The table below gives the maximum zone-centre phonon frequency without LO shift, volume per atom, elastic constant C11 and elastic constant C13 of 8 crystals of space group P6_3/mmc. I calculated all values with PET-MAD-S 1.6 in UPET 0.3.1.

```
crystal,"max. phonon at Γ, no LO shift (cm⁻¹)",volume per atom (Å³),C11 (GPa),C13 (GPa)
Ti2Al3C4,903.43,10.8,388,65.95
Ta4SiC3,635.68,12.3,310,182.97
Ti2SiN,560.10,12.4,263,136.96
HfNb2C,591.79,16.1,244,96.73
HfTiSi,322.73,16.7,230,67.50
LiBeBi,491.38,20.9,131,7.53
Ti3AlSi2,454.21,17.0,127,95.07
K2AgAs,149.46,28.9,50,10.95
```

- Ti2Al3C4 has the highest elastic constant C11 in the table, at 388 GPa, while K2AgAs has the lowest, at 50 GPa.
- A larger volume per atom usually goes with a lower elastic constant C11 in this table.
- LiBeBi does not fit this tendency: its volume per atom is larger than that of Ti3AlSi2 (20.9 Å³ against 17.0 Å³), yet its elastic constant C11 is higher (131 GPa against 127 GPa).